## Computed shear modulus and elastic constant C44, crystals of four elements

The table lists the shear modulus and elastic constant C44 of 12 crystals of four elements, calculated with SevenNet-0+D3(BJ) in SevenNet.

```
crystal             shear modulus (GPa)  C44 (GPa)
Ga2Tl2TeSe3 (P3m1)                  7.4       2.99
WMoTe2Se2 (P-6m2)                  18.6       9.47
ScSbTeSe2 (R3m)                    17.7      15.47
Zn5Te2Se2S (R3m)                   18.3      16.02
Zn2GeSnO6 (R3)                     38.9      20.59
MgZnCd2O4 (P3m1)                   25.4      20.78
La2YAlO6 (R-3)                     49.1      39.66
VCr2AlO6 (R3)                      60.4      63.48
MgZnCo4O8 (F-43m)                  54.1      73.37
Ba3ZrPb2O9 (P-3m1)                 67.0      73.41
Y4HfGe3O14 (R-3m)                  91.5     104.75
LaYAl2O6 (P-3m1)                   53.1     107.76
```

The highest shear modulus belongs to Y4HfGe3O14, at 91.5 GPa, and the lowest shear modulus to Ga2Tl2TeSe3, at 7.4 GPa. Where the elastic constant C44 is higher, the shear modulus tends to be higher as well.

The tendency does not hold for LaYAl2O6 against VCr2AlO6. With an elastic constant C44 of 107.76 GPa against 63.48 GPa, LaYAl2O6 still has a shear modulus of 53.1 GPa, which is lower than the 60.4 GPa of VCr2AlO6. The 4 crystals that contain selenium have a mean shear modulus of 15.5 GPa, the others one of 54.9 GPa.